The table lists 10 crystals that contain hafnium with their mean nearest-neighbour distance and minimum direct gap. We calculate all values with r2SCAN in VASP 6.6.1.

| crystal | structure | mean nearest-neighbour distance (Å) | minimum direct gap (eV) |
|---|---|---|---|
| HfSiO4 | I4_1/amd | 1.704 | 6.4 |
| Sr2HfSnO6 | C2/m | 2.154 | 5.0 |
| KLaHf2O6 | I-42m | 2.180 | 4.6 |
| HfSnO4 | Cc | 1.925 | 4.5 |
| Ba2SrHf4PbO12 | I4/mmm | 2.233 | 4.4 |
| BaNaHfNbO6 | F-43m | 2.177 | 2.9 |
| SrHfSe3 | P4mm | 2.682 | 1.5 |
| LiHf2BiO6 | Fm-3m | 2.201 | 1.4 |
| Zr2HfS6 | P-3m1 | 2.555 | 0.6 |
| HfPtSn2Se8 | C2/m | 2.596 | 0.5 |

The mean nearest-neighbour distance and the minimum direct gap tend to move in opposite directions. A larger mean nearest-neighbour distance usually goes with a smaller minimum direct gap. An exception is SrHfSe3 against Zr2HfS6: SrHfSe3 has the larger mean nearest-neighbour distance of the two (2.682 Å against 2.555 Å), yet its minimum direct gap of 1.5 eV is larger than that of Zr2HfS6 (0.6 eV). Compare Ba2SrHf4PbO12 with LiHf2BiO6. The mean nearest-neighbour distance is almost equal (2.233 Å and 2.201 Å). The minimum direct gap is not (4.4 eV and 1.4 eV).